# Density and volume per atom for crystals that contain silver

Below you will find 9 crystals that contain silver. Their density and volume per atom were computed with r2SCAN in VASP 6.6.1. The mean atomic mass column is not computed by the method. It is fixed by the formula of each crystal.

\begin{tabular}{lrrrr}
\hline
crystal & structure & density (g/cm³) & volume per atom (Å³) & mean atomic mass (u) \\
\hline
LaAg & CsCl type & 7.4 & 27.71 & 123.39 \\
Ag2HgSiSe4 & I-4 & 6.1 & 25.92 & 95.04 \\
Rb2Ag & P6/mmm & 3.4 & 45.61 & 92.94 \\
Rb3Ag & Cu3Au type & 2.7 & 55.56 & 91.07 \\
RbAgBr2 & R-3m & 4.7 & 31.26 & 88.29 \\
Ag3O & P-31m & 9.2 & 15.26 & 84.90 \\
AgCl & CsCl type & 6.1 & 19.55 & 71.66 \\
Ag2ClF & R-3m & 6.4 & 17.43 & 67.55 \\
Ti3AgN & Pm-3m & 6.2 & 14.16 & 53.10 \\
\hline
\end{tabular}

The volume per atom ranges from 14.16 Å³ for Ti3AgN up to 55.56 Å³ for Rb3Ag. Crystals with a larger volume per atom tend to have a lower density, though not in every case. An example that breaks the pattern: LaAg (volume per atom 27.71 Å³, density 7.4 g/cm³) and AgCl (volume per atom 19.55 Å³, density 6.1 g/cm³). Although the volume per atom of LaAg is larger, its density is higher. Density is mean atomic mass over volume per atom, so a larger volume per atom can be outweighed by heavier atoms. That is what happens for LaAg: its mean atomic mass is 123.39 u, against 71.66 u for AgCl, and this makes it the denser crystal. The mean volume per atom is 44.14 Å³ for the 3 crystals that contain rubidium and 20.00 Å³ for all others.